## A comparison of single layers by minimum direct gap and ionisation energy

For this report I calculated the minimum direct gap and ionisation energy of 12 single layers with r2SCAN, using VASP 6.6.1, and the results are collected in the table. Before these calculations, I had relaxed the crystal structures with PBE.

| crystal | minimum direct gap (eV) | ionisation energy (eV) |
|---|---|---|
| SnPbF8 | 2.9 | 10.86 |
| Hg2Br3Cl | 3.3 | 7.65 |
| BiAsTe2Se | 1.0 | 5.20 |
| In3Se2S | 2.0 | 6.33 |
| InSbTe3 | 0.2 | 5.00 |
| WMoTe2S2 | 1.5 | 5.14 |
| MoTeSe | 1.3 | 5.19 |
| Ge2Sb2S5 | 0.9 | 5.65 |
| CdSnBr6 | 2.4 | 7.58 |
| WSeS | 1.7 | 5.55 |
| GeSnI4 | 2.6 | 6.01 |
| BiSb3Te6 | 1.1 | 5.29 |

The minimum direct gap ranges from 0.2 eV for InSbTe3 to 3.3 eV for Hg2Br3Cl. Crystals with a larger minimum direct gap mostly have a higher ionisation energy as well, though this is a tendency and not a strict rule. I noticed at least one case that does not fit. With 1.5 eV, the minimum direct gap of WMoTe2S2 is larger than the 0.9 eV of Ge2Sb2S5, but the ionisation energy of WMoTe2S2 is lower, at 5.14 eV against 5.65 eV.